This table contains calculated formation energy and effective electron mass for 15 crystals that contain gallium. Method: PBE. Code: VASP. Mean atomic masses are derived from the formulas, not from the calculations.

```
crystal,mean atomic mass (u),formation energy (eV/atom),electron mass (mₑ)
YGaInN3 (Imm2),52.58,-0.405,0.08
LiGaS2 (I-42d),35.20,-1.030,0.36
ScAlGaInS6 (Cm),44.88,-0.925,0.85
Ga2S3 (Cc),47.13,-0.659,0.24
Ga7As5P2 (R3m),66.04,-0.361,0.03
Al2Ga3In3N8 (P3m1),44.98,-0.399,0.11
Sc5Ga3O12 (R3),31.30,-2.854,0.57
Zn2Ga3InO8 (Cm),41.62,-1.656,0.18
Cs3GaP2 (C2/c),88.40,-0.398,0.33
Sc2AlGa3N6 (P2/m),34.18,-0.759,0.24
AlGa3Se6 (Cm),71.00,-0.552,0.18
CaAl2Ga2O7 (P-1),28.79,-2.577,0.40
Ga3In5O12 (P1),48.76,-1.606,0.14
Zn3AlGa2In3O12 (Cm),42.81,-1.772,0.20
Mg2GaInO5 (P6_3/mmc),34.79,-2.169,0.26
```

The table shows a broad positive relation between formation energy and mean atomic mass: a higher formation energy usually accompanies a higher mean atomic mass. Counter to this, Sc2AlGa3N6 combines a higher formation energy than Zn3AlGa2In3O12 (-0.759 eV/atom against -1.772 eV/atom) with a lower mean atomic mass (34.18 u against 42.81 u). Al2Ga3In3N8 and Cs3GaP2 have almost the same formation energy (-0.399 eV/atom and -0.398 eV/atom) but clearly different mean atomic mass (44.98 u and 88.40 u).